The following table gives calculated values of band gap and electron affinity for 7 sheets that contain antimony. The calculations were carried out in VASP at the HSE06 level. All calculations start from crystal structures that had been relaxed beforehand with r2SCAN+D3(BJ).

| crystal | form | band gap (eV) | electron affinity (eV) |
|---|---|---|---|
| SbI3 | single layer | 2.809 | 3.81 |
| Sb2Te3 | 2 layers | 0.724 | 4.28 |
| Sb6Te7Se2 | single layer | 1.047 | 4.31 |
| Bi4Sb2Te9 | single layer | 1.144 | 4.32 |
| BiSbTe2Se | 2 layers | 0.826 | 4.44 |
| Sb2TeSe2 | turned 180°, Se over Se | 1.065 | 4.59 |
| Sb2Se3 | single layer | 1.010 | 4.75 |

Sorting the crystals by electron affinity does not bring their band gap into any recognizable order. Within the table, SbI3 has the largest band gap, at 2.809 eV, while Sb2Te3 has the smallest, at 0.724 eV.